The table lists the band gap, electron affinity and maximum atomic spin moment of 6 single layers that contain bromine, calculated with HSE06 in VASP. Structural relaxation had been performed beforehand with r2SCAN.

```
crystal,band gap (eV),electron affinity (eV),max. spin moment of an atom (μB)
MnBr2,4.162,3.110,4.570
NiBr2,3.350,3.984,1.592
Cr2IBr3Cl2,2.966,4.488,3.052
TiBr3,2.492,4.292,0.933
Zn3NiBr8,3.571,4.145,1.609
CoBr2,3.495,3.887,2.651
```

The largest band gap in the table was found for MnBr2, at 4.162 eV, and the smallest for TiBr3, at 2.492 eV. In general, a larger band gap went together with a smaller electron affinity, although not in every case. Against this tendency, the band gap of Cr2IBr3Cl2 (2.966 eV) exceeded that of TiBr3 (2.492 eV), while the electron affinity of Cr2IBr3Cl2, at 4.488 eV, was larger than that of TiBr3, at 4.292 eV.